Comparing work function and density of states near the Fermi level across films that contain carbon

The work function and density of states near the Fermi level shown below were not measured but calculated, with PBEsol in GPAW 26.7.0, for 10 films that contain carbon.

<table>
<tr><th>crystal</th><th>crystal structure</th><th>film</th><th>work function (eV)</th><th>DOS within 0.2 eV of the Fermi level (states/eV per atom)</th></tr>
<tr><td>NbInC2(001)</td><td>–</td><td>9 Å, In at the surface</td><td>3.587</td><td>0.32</td></tr>
<tr><td>Ta3Nb3P2C4(10-10)</td><td>–</td><td>8 Å, P at the surface</td><td>5.004</td><td>0.68</td></tr>
<tr><td>TaSiC2(11-20)</td><td>R3m</td><td>8.0 Å</td><td>4.178</td><td>0.23</td></tr>
<tr><td>HfTa4C5(100)</td><td>C2/m</td><td>9.1 Å</td><td>4.462</td><td>0.43</td></tr>
<tr><td>Sc3CoC4(010)</td><td>Immm</td><td>4.3 Å</td><td>4.250</td><td>0.55</td></tr>
<tr><td>HfC(001)</td><td>rock salt</td><td>20.7 Å</td><td>4.150</td><td>0.12</td></tr>
<tr><td>Ti2Mo2CN(100)</td><td>I-4m2</td><td>8.4 Å</td><td>3.961</td><td>0.74</td></tr>
<tr><td>Si2GeC(11-20)</td><td>R3m</td><td>10.1 Å</td><td>4.477</td><td>0.30</td></tr>
<tr><td>Ta3CN2(010)</td><td>Imm2</td><td>13.5 Å</td><td>4.689</td><td>0.37</td></tr>
<tr><td>NbC(110)</td><td>–</td><td>13 Å, Nb at the surface</td><td>3.921</td><td>0.45</td></tr>
</table>

If we sort the table by work function, Ta3Nb3P2C4(10-10) comes out on top with 5.004 eV, and NbInC2(001) sits at the bottom with 3.587 eV. It is worth checking whether the density of states near the Fermi level and the work function are related, but in this table there is no clear connection between them. If we separate the crystals that contain tantalum from the others, we find a mean work function of 4.583 eV for these 4 and 4.058 eV for the remaining ones.